This table gives reflectance at 589 nm, refractive index at 193 nm, extinction coefficient at 589 nm and extinction coefficient at 193 nm for 8 crystals of three elements. They were computed in VASP 6.6.1 at the MGGAC level. Before these calculations, all structures had been relaxed with r2SCAN.

```
crystal	structure	reflectance at 589 nm (%)	refractive index at 193 nm	extinction coefficient at 589 nm	extinction coefficient at 193 nm
CuInS2	P-4m2	23.08	2.419	0.3	1.6
TiSnF6	Fm-3m	6.93	2.198	0.0	1.7
YCuS2	P-4m2	24.57	2.178	0.0	1.2
Y3AlN	Pm-3m	50.84	1.558	2.9	1.7
Pb3Te2Se	I4/mmm	50.87	1.365	1.4	1.4
Ge3Te2Se	I4/mmm	71.86	1.306	5.7	1.3
Lu3AlN	Pm-3m	52.29	1.263	3.0	1.7
TiSnBr6	Fm-3m	28.60	1.030	0.3	0.5
```

Across the table, the extinction coefficient at 589 nm tends to be higher in crystals whose reflectance at 589 nm is higher. Compare YCuS2 and CuInS2: the reflectance at 589 nm is 24.57 % for YCuS2 and 23.08 % for CuInS2, while the extinction coefficient at 589 nm is 0.0 and 0.3. So the crystal with the higher reflectance at 589 nm here has the lower extinction coefficient at 589 nm.